Calculated longitudinal speed of sound, elastic constant C11, volume per atom and minimum optical phonon frequency for a set of crystals that contain tantalum

The table lists 12 crystals that contain tantalum. For each, the longitudinal speed of sound, elastic constant C11, volume per atom and minimum optical phonon frequency come from EAM calculations run in LAMMPS 22 Jul 2025.

<table>
<tr><th>crystal</th><th>longitudinal speed of sound (km/s)</th><th>C11 (GPa)</th><th>volume per atom (Å³)</th><th>min. optical phonon at Γ (cm⁻¹)</th></tr>
<tr><td>TiTaMo2 (P4mm)</td><td>5.4</td><td>292.92</td><td>16.52</td><td>127</td></tr>
<tr><td>TaW2Mo (P4/mmm)</td><td>5.1</td><td>434.18</td><td>16.28</td><td>125</td></tr>
<tr><td>TaW5Mo2 (I4/mmm)</td><td>5.2</td><td>455.97</td><td>16.08</td><td>119</td></tr>
<tr><td>Ta2W4Mo (R-3m)</td><td>4.9</td><td>429.27</td><td>16.37</td><td>113</td></tr>
<tr><td>Ti2TaW3 (P3m1)</td><td>4.7</td><td>319.46</td><td>16.93</td><td>111</td></tr>
<tr><td>Ta3WMo3 (R3m)</td><td>5.0</td><td>372.56</td><td>16.61</td><td>108</td></tr>
<tr><td>Ti2TaW5 (I4/mmm)</td><td>5.0</td><td>340.03</td><td>16.46</td><td>101</td></tr>
<tr><td>Ta2W2Mo (I4mm)</td><td>4.8</td><td>364.31</td><td>16.57</td><td>94</td></tr>
<tr><td>TaPtMo2 (P4_2/mmc)</td><td>5.1</td><td>395.93</td><td>16.58</td><td>87</td></tr>
<tr><td>Ta3Mo (P4/mmm)</td><td>4.5</td><td>316.53</td><td>17.30</td><td>87</td></tr>
<tr><td>Ta8W (I4/mmm)</td><td>4.2</td><td>277.45</td><td>17.72</td><td>68</td></tr>
<tr><td>TiTa4Mo5 (P4/mmm)</td><td>5.1</td><td>303.30</td><td>16.64</td><td>54</td></tr>
</table>

The elastic constant C11 is highest for TaW5Mo2 (455.97 GPa) and lowest for Ta8W (277.45 GPa). There is a tendency for the elastic constant C11 to be lower in crystals whose volume per atom is larger. Compare Ti2TaW3 with TiTaMo2: volume per atom 16.93 Å³ against 16.52 Å³, elastic constant C11 319.46 GPa against 292.92 GPa. The volume per atom of Ti2TaW3 is larger, and still its elastic constant C11 is higher.